**Table: volume per atom and density for elemental crystals**

For 7 elemental crystals we calculated the volume per atom and density with r2SCAN+D4 in VASP, and the results are in the table below.

| crystal | volume per atom (Å³) | density (g/cm³) |
|---|---|---|
| B (Pmmn) | 8.7 | 2.1 |
| Al (hcp) | 15.9 | 2.8 |
| Rb (bcc) | 93.8 | 1.5 |
| Cd (R-3m) | 21.5 | 8.7 |
| Cu (fcc) | 11.3 | 9.3 |
| Hf (fcc) | 22.1 | 13.4 |
| Pt (fcc) | 15.2 | 21.3 |

Sorting by volume per atom does not bring the density into any recognisable order. The density follows from two numbers: the mean atomic mass and the volume per atom. Divide the first (in u) by the second (in Å³) and multiply by 1.6605 to get g/cm³. In terms of volume per atom, B sits at the low end with 8.7 Å³ and Rb at the high end with 93.8 Å³.